Oxygen-doped crystals that contain nitrogen: maximum gap near the Fermi level and distance to the site's neighbours

Here is a table of 12 oxygen-doped crystals that contain nitrogen with their maximum gap near the Fermi level and distance to the site's neighbours, all calculated with r2SCAN in VASP 6.6.1.

\begin{tabular}{lrrrr}
\hline
crystal & crystal structure & defect & max. gap near the Fermi level (eV) & mean distance to neighbours (Å) \\
\hline
YN & rock salt & O-doped, cell of 32 atoms & 0.6 & 2.480 \\
YSc3InN5 & R3m & O-doped, cell of 30 atoms & 1.1 & 2.339 \\
Sc5AlN6 & P2/m & O-doped, cell of 24 atoms & 0.7 & 2.262 \\
ScIn5N6 & R3 & O-doped, cell of 24 atoms & 0.5 & 2.215 \\
GaN & zinc blende & O-doped, cell of 32 atoms & 1.9 & 2.031 \\
Al5InN6 & Cm & O-doped, cell of 36 atoms & 2.8 & 2.025 \\
Al2GaN3 & C222 & O-doped, cell of 24 atoms & 3.2 & 1.986 \\
AlN & zinc blende & O-doped, cell of 54 atoms & 3.9 & 1.958 \\
Cu3N & ReO3 type & O-doped, cell of 32 atoms & 0.3 & 1.935 \\
Al2GaIn3N6 & Cm & O-doped, cell of 24 atoms & 1.2 & 1.824 \\
Al3P2N & P3m1 & O-doped, cell of 24 atoms & 0.3 & 1.735 \\
H4NF & P6\_3mc & O-doped, cell of 36 atoms & 6.3 & 1.158 \\
\hline
\end{tabular}

The distance to the site's neighbours is largest for O-doped YN, with 2.480 Å, and smallest for O-doped H4NF, with 1.158 Å. In this table there is no clear relation between the distance to the site's neighbours and the maximum gap near the Fermi level. Averaged over the 3 entries that contain scandium, the distance to the site's neighbours is 2.272 Å, compared with 1.904 Å for the remaining ones.